# Results for crystals that contain lithium (band gaps)

I calculated the band gaps of 9 crystals that contain lithium with rVV10, using Quantum ESPRESSO 7.5, and the values are collected in the table below. The crystal structures I started from were relaxed with PBEsol. Keep in mind that the mean atomic mass is not a computed result. It is fixed by the composition.

\begin{tabular}{lrr}
\hline
crystal & band gap (eV) & mean atomic mass (u) \\
\hline
LiZnPS4 (I-4) & 2.61 & 33 \\
LiCuBrCl (P3m1) & 1.20 & 46 \\
Li2HgSiTeSe3 (Cc) & 0.89 & 76 \\
LiSrH3 (cubic perovskite) & 2.02 & 20 \\
LiCdPS4 (I-4) & 2.75 & 40 \\
LiBi2 (Cmcm) & 0.00 & 142 \\
Na2LiCuSe2 (P-6m2) & 0.25 & 46 \\
LiBePS4 (I-4) & 2.66 & 25 \\
Li2HgSiTeSe3 (Cm) & 0.84 & 76 \\
\hline
\end{tabular}

LiCdPS4 comes out on top in band gap at 2.75 eV, while LiBi2 sits at the bottom with 0.00 eV. There is a loose tendency for crystals with a higher mean atomic mass to have a smaller band gap. Compare LiCdPS4 with LiSrH3. The mean atomic mass of LiCdPS4 is 40 u, that of LiSrH3 20 u, but the band gap of LiCdPS4, 2.75 eV, is larger than that of LiSrH3, 2.02 eV.